Listed below are 15 point defects in crystals that contain germanium. For each, the outward shift of the neighbours, defect formation energy, maximum shift of a host atom and density of states near the Fermi level were obtained by calculation with PBE in VASP 6.6.1.

| crystal | crystal structure | defect | mean outward shift of neighbours (Å) | defect formation energy (eV) | max. shift of a host atom (Å) | DOS within 0.4 eV of the Fermi level (states/eV per atom) |
|---|---|---|---|---|---|---|
| WMo3Si4Ge4 | P4mm | W-on-Mo antisite (next to 5 Ge and 5 Si), cell of 24 atoms | 0.002 | 0.557 | 0.005 | 0.20 |
| SnGeSiC | P3m1 | Ge-on-Si antisite, cell of 36 atoms | 0.058 | 0.421 | 0.063 | 0.08 |
| Si2GeC | P6_3mc | Ge-on-Si antisite (4-fold site), cell of 32 atoms | 0.058 | 0.574 | 0.068 | 0.20 |
| Si4GeC3 | Amm2 | Ge-on-Si antisite (next to 2 C), cell of 32 atoms | 0.061 | 1.036 | 0.096 | 0.11 |
| Ge7Sn | Amm2 | Sn-on-Ge antisite (site 5 of 5), cell of 32 atoms | 0.119 | 0.019 | 0.126 | 0.07 |
| TiReGe | P-62m | Ge-on-Ti antisite, cell of 27 atoms | −0.005 | 3.429 | 0.153 | 0.37 |
| Ta3Si4Ge2 | C2 | Ge-on-Ta antisite (10-fold site), cell of 27 atoms | 0.045 | 3.989 | 0.170 | 0.33 |
| SiGeSn2 | R3m | Si-on-Sn antisite (next to 1 Si and 3 Sn), cell of 28 atoms | −0.188 | −0.129 | 0.203 | 0.20 |
| Si5GeC2 | Pmm2 | Si vacancy (site 5 of 5), cell of 31 atoms | 0.326 | 2.790 | 0.345 | 0.18 |
| Si2GeSnC2 | P3m1 | Sn vacancy, cell of 23 atoms | 0.044 | 3.593 | 0.513 | 0.25 |
| Si8GeC3 | Cm | C vacancy (site 2 of 3), cell of 35 atoms | 0.545 | 0.945 | 0.563 | 0.18 |
| Si2Ge3Sn | P3m1 | Sn vacancy, cell of 23 atoms | −0.378 | 1.678 | 0.594 | 0.26 |
| SiGe2Sn | R3m | Sn vacancy, cell of 27 atoms | −0.476 | 1.774 | 0.666 | 0.25 |
| Si4GeSn2C5 | Pm | Sn vacancy (site 2 of 2), cell of 23 atoms | 0.255 | 3.358 | 0.828 | 0.16 |
| GePb | zinc blende | Pb vacancy, cell of 31 atoms | −0.930 | 0.606 | 3.145 | 0.33 |

A larger outward shift of the neighbours goes, as a rule, with a lower density of states near the Fermi level. The tendency does not hold for the Ge-on-Ta antisite in Ta3Si4Ge2 and the Si-on-Sn antisite in SiGeSn2. With an outward shift of the neighbours of 0.045 Å, the Ge-on-Ta antisite in Ta3Si4Ge2 exceeds the Si-on-Sn antisite in SiGeSn2 (−0.188 Å), but the density of states near the Fermi level of the Ge-on-Ta antisite in Ta3Si4Ge2, 0.33 states/eV per atom, is higher than that of the Si-on-Sn antisite in SiGeSn2, 0.20 states/eV per atom. A further exception is the Si vacancy in Si5GeC2, whose outward shift of the neighbours of 0.326 Å is larger than the 0.058 Å of the Ge-on-Si antisite in SnGeSiC, while its density of states near the Fermi level of 0.18 states/eV per atom is higher than that of the Ge-on-Si antisite in SnGeSiC (0.08 states/eV per atom). The outward shift of the neighbours ranges from −0.930 Å for the Pb vacancy in GePb to 0.545 Å for the C vacancy in Si8GeC3.

The energies listed are those of neutral defects, referred to the pure elements for the atoms added or removed.